### Formation energy and minimum direct gap across crystals that contain selenium

This table holds formation energy and minimum direct gap for 11 crystals that contain selenium. The values come from PBE calculations in GPAW.

<table>
<tr><th>crystal</th><th>structure</th><th>formation energy (eV/atom)</th><th>minimum direct gap (eV)</th></tr>
<tr><td>Zn5Cd5Se8S2</td><td>Cm</td><td>−0.66</td><td>0.6</td></tr>
<tr><td>Pb5Se4S</td><td>Immm</td><td>−0.56</td><td>0.4</td></tr>
<tr><td>Rb2Se5</td><td>P2_12_12_1</td><td>−0.60</td><td>1.1</td></tr>
<tr><td>Sn2PbTe2Se</td><td>P2_1/m</td><td>−0.36</td><td>0.2</td></tr>
<tr><td>SnSe2O6</td><td>P2_1/c</td><td>−1.04</td><td>3.4</td></tr>
<tr><td>NaAuSe</td><td>Cmme</td><td>−0.53</td><td>2.1</td></tr>
<tr><td>MgSeO4</td><td>Cmcm</td><td>−1.39</td><td>3.1</td></tr>
<tr><td>CaAl4PbSe8</td><td>P422</td><td>−1.00</td><td>2.6</td></tr>
<tr><td>CdPbTeSe</td><td>Pmm2</td><td>−0.38</td><td>1.3</td></tr>
<tr><td>Ge4Te2SeS</td><td>Pmm2</td><td>−0.13</td><td>0.2</td></tr>
<tr><td>Cd3Se2S</td><td>Cmc2_1</td><td>−0.63</td><td>0.6</td></tr>
</table>

Averaged over the 4 crystals that contain sulfur, the minimum direct gap is 0.5 eV. The remaining crystals average 2.0 eV. The formation energy tends to be lower where the minimum direct gap is larger. One exception: NaAuSe has a larger minimum direct gap than Zn5Cd5Se8S2 (2.1 eV against 0.6 eV), while its formation energy is higher (−0.53 eV/atom against −0.66 eV/atom).